A survey of volume per atom and Fermi velocity in crystals that contain cobalt

For 20 crystals that contain cobalt, the volume per atom and Fermi velocity were calculated with SCAN, using VASP. The results are collected in the table that follows. No calculation was needed for the mean atomic mass, which is fixed by the composition of each crystal.

| crystal | volume per atom (Å³) | mean Fermi velocity (×10⁵ m/s) | mean atomic mass (u) |
|---|---|---|---|
| TaCo2Ru (P4/mmm) | 12.51 | 3.526 | 100 |
| CoPtSi (half-Heusler) | 13.25 | 7.381 | 94 |
| FeCo2Pt (C2/m) | 12.54 | 4.358 | 92 |
| TaCo2Cu (P4/mmm) | 11.86 | 4.404 | 91 |
| TaCo3 (Cu3Au type) | 11.50 | 3.229 | 89 |
| CoAg (WC type) | 14.20 | 5.888 | 83 |
| TiAlCoPt (P4mm) | 13.44 | 3.652 | 82 |
| CoNiCu (I4mm) | 10.74 | 3.962 | 60 |
| Co2NiCu (I4/mmm) | 10.74 | 3.345 | 60 |
| FeCo3 (Cmmm) | 10.96 | 4.354 | 58 |
| FeCo3 (P4/mmm) | 10.87 | 4.403 | 58 |
| FeCo2Ni (C2/m) | 10.98 | 4.075 | 58 |
| CoRuSi2 (P4/mmm) | 11.24 | 4.193 | 54 |
| TiCo (CsCl type) | 13.25 | 4.452 | 53 |
| ZnFeCoSi (F-43m) | 11.71 | 3.427 | 52 |
| LiCo2Ge (Heusler) | 10.48 | 5.649 | 49 |
| TiAlCoCu (P4mm) | 12.59 | 3.121 | 49 |
| TiAlCoNi (P4mm) | 12.23 | 2.749 | 48 |
| CoNiSi2 (P4/mmm) | 10.45 | 4.191 | 43 |
| CoN (zinc blende) | 9.36 | 4.945 | 36 |

In this table, the mean atomic mass and the Fermi velocity show no clear relation to each other. Separating out the 3 crystals that contain aluminium gives an average Fermi velocity of 3.174 ×10⁵ m/s for this group and 4.458 ×10⁵ m/s for all others. CoAg and TiAlCoPt have nearly the same mean atomic mass, 83 u and 82 u, but clearly different Fermi velocities: 5.888 ×10⁵ m/s and 3.652 ×10⁵ m/s.